**Calculated elastic constant C33, elastic constant C12, c-axis phonon-limited resistivity at 300 K and density of states near the Fermi level of crystals of space group P-6m2**

In this example, 8 crystals of space group P-6m2 are compared. Their elastic constant C33, elastic constant C12, c-axis phonon-limited resistivity at 300 K and density of states near the Fermi level were calculated with PBEsol, using the unnamed code.

```
crystal    C33 (GPa)  C12 (GPa)  c-axis phonon-limited resistivity at 300 K (μΩ cm)  DOS within 0.2 eV of the Fermi level (states/eV per atom)
Nb4AlSiN2     341.83     148.02                                               243.8                                                       0.38
HfNb2WN4      611.17     206.28                                               142.4                                                       0.35
Ti4AlInC2     272.97      70.45                                                47.3                                                       0.32
Ti4InGeC2     287.09      81.52                                                36.2                                                       0.40
VMo3N4        820.93     186.04                                                36.1                                                       0.47
Mo2AsN        527.86     140.07                                                19.4                                                       0.55
Mo2SbAs       350.52     103.19                                                17.6                                                       0.56
Mo2SiP        443.81     125.33                                                15.3                                                       0.44
```

Of all crystals in the table, Mo2SbAs has the highest density of states near the Fermi level, 0.56 states/eV per atom, while Ti4AlInC2 has the lowest density of states near the Fermi level, 0.32 states/eV per atom. When the crystals are compared in pairs, the one with the higher density of states near the Fermi level usually has the lower c-axis phonon-limited resistivity at 300 K. An exception to this tendency is formed by Nb4AlSiN2 and Ti4AlInC2. The density of states near the Fermi level of Nb4AlSiN2 is higher (0.38 states/eV per atom against 0.32 states/eV per atom), yet its c-axis phonon-limited resistivity at 300 K (243.8 μΩ cm) is higher than that of Ti4AlInC2 (47.3 μΩ cm). A mean density of states near the Fermi level of 0.51 states/eV per atom is found for the 4 crystals that contain molybdenum, and one of 0.36 states/eV per atom for all the others.